### Computed volume per atom and Poisson's ratio across crystals of space group P4/mmm that contain silicon

Using VASP 6.6.1 and r2SCAN, we calculated the volume per atom and Poisson's ratio of 6 crystals of space group P4/mmm that contain silicon, and the table that follows lists them for each crystal.

```
crystal	volume per atom (Å³)	Poisson's ratio
NiSi	10.9	0.433
ZrTaSi2	18.1	0.301
CdCo2Si	12.4	0.282
MnSi2	13.0	0.255
Sr6SiGeO2	25.7	0.183
Ca6SiGeO2	20.9	0.169
```

- The Poisson's ratio is highest for NiSi, at 0.433, and lowest for Ca6SiGeO2, at 0.169.
- As a rule, though not without exceptions, the crystals whose Poisson's ratio is higher are those whose volume per atom is smaller.
- Not every pair follows the trend. Compare ZrTaSi2 and CdCo2Si: the Poisson's ratio is 0.301 for ZrTaSi2 and 0.282 for CdCo2Si, while the volume per atom is 18.1 Å³ and 12.4 Å³, so here the volume per atom is larger for the crystal whose Poisson's ratio is higher.